This table gives calculated values of net spin moment per atom and density of states near the Fermi level for 10 crystals with the Heusler structure that contain aluminium. The calculations were done with PBEsol in SIESTA 5.4.2.

\begin{tabular}{lrr}
\hline
crystal & net moment per atom (μB) & DOS within 0.2 eV of the Fermi level (states/eV per atom) \\
\hline
MnAlNi2 & 1.0 & 0.659 \\
MnAlCo2 & 1.0 & 0.521 \\
MnAlAu2 & 1.0 & 0.393 \\
MnAlCu2 & 0.9 & 0.328 \\
TaMn2Al & 0.5 & 0.753 \\
NbMn2Al & 0.5 & 0.745 \\
AlNi2Ru & 0.3 & 1.414 \\
CrAlRu2 & 0.3 & 0.801 \\
CrAlFe2 & 0.2 & 1.034 \\
AlFe2Mo & 0.2 & 0.877 \\
\hline
\end{tabular}

The density of states near the Fermi level and the net spin moment per atom tend to move in opposite directions in this table, although not without exception. Compared with MnAlCu2, MnAlNi2 has the higher density of states near the Fermi level (0.659 states/eV per atom against 0.328 states/eV per atom), yet its net spin moment per atom of 1.0 μB is larger than the 0.9 μB of MnAlCu2. Of the crystals in the table, AlNi2Ru has the highest density of states near the Fermi level, at 1.414 states/eV per atom, and MnAlCu2 has the lowest, at 0.328 states/eV per atom.